# A computational survey of substitution energy and distance to the site's neighbours in point defects in crystals that contain tungsten

The table lists the substitution energy and distance to the site's neighbours of 16 point defects in crystals that contain tungsten, calculated at the SevenNet-l3i5 level with SevenNet 0.13.0.

| crystal | crystal structure | defect | substitution energy (eV) | mean distance to neighbours (Å) |
|---|---|---|---|---|
| Ta15W | Pm-3m | Zr-doped, cell of 32 atoms | 0.4 | 2.93 |
| WMoSi4 | I4_1/amd | Pb-doped, cell of 24 atoms | 6.0 | 2.81 |
| Al10WMo | P312 | Ga-doped, cell of 36 atoms | 0.4 | 2.81 |
| W | bcc | Ni-doped, cell of 32 atoms | 0.8 | 2.72 |
| WMo | C2/m | V-doped, cell of 24 atoms | −0.2 | 2.72 |
| WSiGe | C2/m | As-doped, cell of 36 atoms | 0.6 | 2.72 |
| W4Mo | Fmmm | Mn-doped, cell of 35 atoms | 0.6 | 2.70 |
| W3Mo2 | I4/mmm | Cr-doped, cell of 25 atoms | 0.3 | 2.69 |
| W3MoSi8 | P2/m | Mn-doped, cell of 24 atoms | 0.1 | 2.59 |
| WSe2 | – | Ga-doped, sheet, cell of 36 atoms | 1.4 | 2.59 |
| WTe2 | – | Se-doped, sheet, cell of 36 atoms | −0.9 | 2.56 |
| TaCo6W | P4/mmm | Fe-doped, cell of 32 atoms | −0.3 | 2.50 |
| WP2 | Cmc2_1 | Sn-doped, cell of 36 atoms | 1.6 | 2.45 |
| WMo3N4 | P-3m1 | P-doped, cell of 32 atoms | 0.6 | 2.33 |
| Nb2WCN2 | Amm2 | Ta-doped, cell of 30 atoms | −0.2 | 2.22 |
| WMoB4 | R3m | Se-doped, cell of 24 atoms | 3.5 | 2.02 |

The distance to the site's neighbours ranges from 2.02 Å for Se-doped WMoB4 to 2.93 Å for Zr-doped Ta15W. A comparison of the distance to the site's neighbours with the substitution energy yields no discernible pattern across this set. All defects are neutral, and their energies refer to the exchange of atoms with the pure elements.